Below are the minimum optical phonon frequency and Young's modulus of 10 crystals that contain yttrium. All values come from PBEsol calculations run in the unnamed code.

\begin{tabular}{lrr}
\hline
crystal & min. optical phonon at Γ (cm⁻¹) & Young's modulus (GPa) \\
\hline
YSc4N5 (R-3m) & 116.00 & 365 \\
YSc4N5 (Immm) & 148.72 & 365 \\
Y3TiN4 (Cmmm) & 82.91 & 340 \\
Y3Sc4GaN8 (Pmmm) & -91.76 & 311 \\
Y6ScAlN8 (C2/m) & -38.17 & 284 \\
YAl3O6 (R3) & 161.79 & 269 \\
YTaSi2O8 (I-4m2) & 114.76 & 256 \\
YAl2InN4 (P-42m) & 134.71 & 147 \\
Y2Al3SiSn (Cm) & 103.11 & 135 \\
Y2Sc2Si3 (P-6m2) & 55.06 & 62 \\
\hline
\end{tabular}

The minimum optical phonon frequency and the Young's modulus show no clear relation in this table. In this table, a negative phonon frequency stands for an imaginary one and indicates that the structure is unstable as given.